Density of states near the Fermi level and Fermi velocity for a set of crystals of the Cu3Au type

For 9 crystals of the Cu3Au type, the density of states near the Fermi level and Fermi velocity were calculated with PBEsol using SIESTA 5.4.2. The results are collected in the following table. The structures used here are those obtained from a relaxation with r2SCAN. Unlike the other columns, the mean atomic mass is not obtained from the calculations but from the composition.

```
crystal  DOS within 0.2 eV of the Fermi level (states/eV per atom)  mean atomic mass (u)  mean Fermi velocity (×10⁵ m/s)
Ag3W                                                          2.11                126.86                             1.8
Ti3Cu                                                         1.72                 51.79                             1.6
V3Zn                                                          1.62                 54.55                             2.3
FeNi3                                                         0.73                 57.98                             3.1
InPt3                                                         0.78                175.01                             3.9
V3Pd                                                          1.65                 64.81                             2.7
V3Cu                                                          1.60                 54.09                             2.4
Al3Cu                                                         0.35                 36.12                            12.9
LuGa3                                                         0.38                 96.03                             8.1
```

The highest density of states near the Fermi level in the table belongs to Ag3W, at 2.11 states/eV per atom. The lowest belongs to Al3Cu, at 0.35 states/eV per atom. Crystals with a higher density of states near the Fermi level tend to have a lower Fermi velocity. The tendency does not hold for Ag3W and Ti3Cu. Although the density of states near the Fermi level of Ag3W is higher (2.11 states/eV per atom, compared with 1.72 states/eV per atom), its Fermi velocity of 1.8 ×10⁵ m/s is higher than the 1.6 ×10⁵ m/s of Ti3Cu.